### Crystals of four elements: formation energy, maximum atomic spin moment and volume per atom

For 9 crystals of four elements we calculated the formation energy, maximum atomic spin moment and volume per atom with PBE+U in VASP. The values are set out in the following table.

| crystal | structure | formation energy (eV/atom) | max. spin moment of an atom (μB) | volume per atom (Å³) |
|---|---|---|---|---|
| Mg3TlNiO6 | R-3c | -1.826 | 1.45 | 11.28 |
| RbCrPtF7 | Cmcm | -2.338 | 3.00 | 15.67 |
| Li2Zr2MnF14 | C2/m | -3.425 | 3.13 | 13.83 |
| MnInCoO4 | C2/c | -1.780 | 3.90 | 12.10 |
| VMn2NiO6 | P2_1/m | -1.893 | 4.52 | 10.21 |
| Mn4SiSnO8 | I-4m2 | -2.236 | 4.59 | 11.88 |
| ScMn5Fe2O12 | C2/m | -2.039 | 4.61 | 10.52 |
| K3MgMn2F9 | P4/mmm | -3.205 | 4.67 | 14.79 |
| Eu2AuAsP | Cmc2_1 | -0.887 | 6.70 | 26.52 |

In this table there is no clear relationship between volume per atom and maximum atomic spin moment. The volume per atom ranges from 10.21 Å³ for VMn2NiO6 to 26.52 Å³ for Eu2AuAsP.